# Table of minimum direct gap and mean nearest-neighbour distance for films with (10-11) faces

This table gives calculated minimum direct gap and mean nearest-neighbour distance for 10 films with (10-11) faces. The calculations used PBEsol and were run in the unnamed plane-wave code.

<table>
<tr><th>crystal</th><th>crystal structure</th><th>film</th><th>minimum direct gap (eV)</th><th>mean nearest-neighbour distance (Å)</th></tr>
<tr><td>SrTa2O6(10-11)</td><td>P-31m</td><td>10.4 Å</td><td>4.38</td><td>1.97</td></tr>
<tr><td>ZrGe2O6(10-11)</td><td>–</td><td>12 Å, O at the surface</td><td>3.26</td><td>1.88</td></tr>
<tr><td>TiZnO3(10-11)</td><td>R-3</td><td>4.2 Å</td><td>3.14</td><td>1.88</td></tr>
<tr><td>CdTiO3(10-11)</td><td>R-3</td><td>17.3 Å</td><td>2.89</td><td>1.92</td></tr>
<tr><td>TiO2(10-11)</td><td>P6_222</td><td>3.9 Å</td><td>2.71</td><td>1.86</td></tr>
<tr><td>KSbO3(10-11)</td><td>R-3</td><td>9.1 Å</td><td>2.52</td><td>2.09</td></tr>
<tr><td>Zr2Ge4SeO11(10-11)</td><td>–</td><td>12 Å, Se at the surface</td><td>2.31</td><td>1.91</td></tr>
<tr><td>ZnGeO3(10-11)</td><td>R-3</td><td>12.4 Å</td><td>1.73</td><td>1.85</td></tr>
<tr><td>SrMg2As2(10-11)</td><td>P-3m1</td><td>6.8 Å</td><td>1.53</td><td>2.72</td></tr>
<tr><td>GaInO3(10-11)</td><td>R-3</td><td>8.6 Å</td><td>1.22</td><td>1.92</td></tr>
</table>

The minimum direct gap and the mean nearest-neighbour distance of these crystals show no evident connection. At 4.38 eV, SrTa2O6(10-11) has the largest minimum direct gap in the table, and GaInO3(10-11), at 1.22 eV, has the smallest.